# Selected crystals that contain yttrium: calculated elastic constant C12, formation energy, elastic constant C11 and Young's modulus

For each of 11 crystals that contain yttrium, the table gives the elastic constant C12, formation energy, elastic constant C11 and Young's modulus as calculated with PET-MAD-S 1.6 in UPET.

| crystal | C12 (GPa) | formation energy (eV/atom) | C11 (GPa) | Young's modulus (GPa) |
|---|---|---|---|---|
| YCuS2 (I-42d) | 62.94 | -1.418 | 69 | 23 |
| Y2MgSb2 (P4/mbm) | 31.37 | -0.948 | 79 | 88 |
| YSi2 (P6/mmm) | 89.57 | -0.560 | 118 | 78 |
| YGa2 (P6/mmm) | 52.54 | -0.777 | 165 | 115 |
| Y4PS3 (Pm-3m) | 24.84 | -2.226 | 222 | 118 |
| Y2Hf3PC4 (R3m) | 69.47 | -0.921 | 291 | 267 |
| YScN2 (P4/mmm) | 75.00 | -2.018 | 339 | 318 |
| Y2Sc5AlN8 (P4/mmm) | 79.54 | -1.950 | 355 | 342 |
| YSc2N3 (I4/mmm) | 73.02 | -2.084 | 356 | 333 |
| YSc3GaN5 (R3m) | 118.45 | -1.728 | 374 | 293 |
| YScGa2N4 (R-3m) | 143.80 | -1.068 | 375 | 271 |

YScGa2N4 has the highest elastic constant C11 in the table, 375 GPa. The lowest is that of YCuS2, 69 GPa. The table shows a broad positive relation between Young's modulus and elastic constant C11: a higher Young's modulus usually accompanies a higher elastic constant C11. An exception is Y2Sc5AlN8: its Young's modulus is higher than that of YScGa2N4 (342 GPa against 271 GPa), yet its elastic constant C11 is lower (355 GPa against 375 GPa). The 5 crystals that contain nitrogen have a mean elastic constant C11 of 360 GPa, the remaining ones 157 GPa.